### Calculated mean nearest-neighbour distance, formation energy and density for crystals that contain gallium

The table lists 16 crystals that contain gallium with their mean nearest-neighbour distance, formation energy and density. We calculated these values with PBE, using VASP 6.6.1. The mean atomic mass follows from the composition. It is not an output of the calculations.

| crystal | structure | mean atomic mass (u) | mean nearest-neighbour distance (Å) | formation energy (eV/atom) | density (g/cm³) |
|---|---|---|---|---|---|
| GaOs3 | P6_3/mmc | 160.10 | 2.68 | 0.37 | 18.4 |
| GaIn2Sb2P | C2/m | 95.64 | 2.68 | 0.03 | 5.9 |
| NaGa2Cd | Heusler | 68.71 | 3.03 | −0.01 | 5.3 |
| Ga3As2N | Cm | 62.17 | 2.19 | −0.16 | 5.4 |
| Ga5Sb3AsP | P1 | 81.98 | 2.51 | −0.23 | 5.1 |
| AlGa3Sb2As2 | Pmm2 | 78.69 | 2.56 | −0.24 | 4.9 |
| Ga4In3As7 | R3m | 81.99 | 2.53 | −0.27 | 5.2 |
| GaInAsP | P1 | 72.61 | 2.48 | −0.28 | 4.8 |
| CaGa3Si | I4mm | 55.47 | 2.67 | −0.28 | 4.5 |
| Ga5SbAs2P2 | I-4m2 | 68.22 | 2.47 | −0.30 | 4.8 |
| Ti2Ga | P6_3/mmc | 55.15 | 2.65 | −0.40 | 5.7 |
| Al4Ga4P3N5 | Pm | 34.36 | 2.01 | −0.53 | 4.0 |
| ScAlGaInS6 | Cm | 44.88 | 2.39 | −0.93 | 3.6 |
| Y6GaInN8 | C2/m | 51.88 | 2.38 | −1.22 | 6.2 |
| Ba3GaPO7 | P6_3mc | 52.06 | 1.89 | −2.60 | 4.7 |
| LaGaO3 | P6_3/mmc | 51.33 | 2.04 | −2.61 | 5.9 |

We observe a positive trend between the formation energy and the mean nearest-neighbour distance. Exceptions may occur. An exception appears for Ga3As2N and Ti2Ga. Their formation energies are −0.16 eV/atom and −0.40 eV/atom, so the formation energy of Ga3As2N is higher. Their mean nearest-neighbour distances are 2.19 Å and 2.65 Å, so the mean nearest-neighbour distance of Ga3As2N is smaller. NaGa2Cd has the largest mean nearest-neighbour distance in the table, at 3.03 Å. Ba3GaPO7 has the smallest, at 1.89 Å.